## Crystals that contain hydrogen: calculated Fermi velocity, formation energy and mean nearest-neighbour distance

Below are 12 crystals that contain hydrogen. Their Fermi velocity, formation energy and mean nearest-neighbour distance come from PBE calculations carried out in VASP. The mean atomic mass was obtained from the chemical formula rather than from the calculations.

| crystal | mean Fermi velocity (×10⁵ m/s) | mean atomic mass (u) | formation energy (eV/atom) | mean nearest-neighbour distance (Å) |
|---|---|---|---|---|
| LiHF2 (P4/mmm) | 1.739 | 11.5 | −0.62 | 1.823 |
| TiH2 (fluorite) | 1.892 | 16.6 | −0.49 | 1.915 |
| TiH (P4_2/mmc) | 2.415 | 24.4 | −0.37 | 1.869 |
| ScVH2 (Pmmm) | 2.370 | 24.5 | −0.21 | 1.846 |
| NiH (rock salt) | 4.073 | 29.9 | −0.04 | 1.861 |
| V2H (C222) | 3.330 | 34.3 | −0.15 | 1.788 |
| V2H (C2/m) | 3.302 | 34.3 | −0.14 | 1.795 |
| ScNbH2 (Pmmm) | 3.178 | 35.0 | −0.31 | 1.949 |
| InH2Cl (P6/mmm) | 9.362 | 38.1 | 0.12 | 2.262 |
| SiTeH2 (P4/mmm) | 8.798 | 39.4 | 0.27 | 1.966 |
| VMoH (Cm) | 5.318 | 49.3 | −0.10 | 1.797 |
| Ta2H (C2/m) | 5.367 | 121.0 | −0.09 | 1.934 |

Comparing any two crystals, the one with the higher Fermi velocity usually has the higher formation energy too. For TiH and ScVH2, the Fermi velocity is 2.415 ×10⁵ m/s and 2.370 ×10⁵ m/s, and the formation energy is −0.37 eV/atom and −0.21 eV/atom. Here the crystal with the higher Fermi velocity has the lower formation energy, against the tendency. Of all entries, InH2Cl has the highest Fermi velocity (9.362 ×10⁵ m/s) and LiHF2 has the lowest (1.739 ×10⁵ m/s).